For this sheet I ran r2SCAN calculations in VASP on 8 yttrium-doped crystals. The table gives the resulting distance to the site's neighbours and maximum atomic spin moment.

```
crystal  crystal structure                                                                defect  mean distance to neighbours (Å)  max. spin moment of an atom (μB)
BaCl2             fluorite                                             Y-doped, cell of 24 atoms                            2.983                               0.7
Sr2ZnN2             I4/mmm                                             Y-doped, cell of 25 atoms                            2.486                               0.1
BaH2                  Pnma                                             Y-doped, cell of 24 atoms                            2.357                               0.0
HfSiC2                 R3m  Y-doped, +2.25% biaxial strain in the (0001) plane, cell of 28 atoms                            2.304                               0.4
ZrHfO4                Pban                                             Y-doped, cell of 24 atoms                            2.282                               0.1
HfO2                P2_1/c                                             Y-doped, cell of 24 atoms                            2.270                               0.2
Zr3HfO8               Pmm2                                             Y-doped, cell of 24 atoms                            2.264                               0.1
Ta2O5                 Cmmm                                             Y-doped, cell of 28 atoms                            2.227                               0.3
```

In this table I find no clear relation between the distance to the site's neighbours and the maximum atomic spin moment. The mean distance to the site's neighbours is 2.261 Å among the 4 crystals that contain oxygen and 2.533 Å among the others. In this table Y-doped BaCl2 has the largest distance to the site's neighbours, 2.983 Å, and Y-doped Ta2O5 the smallest, 2.227 Å. The distance to the site's neighbours is nearly the same for Y-doped HfSiC2 and Y-doped ZrHfO4 (2.304 Å and 2.282 Å), yet their maximum atomic spin moments differ clearly: 0.4 μB and 0.1 μB.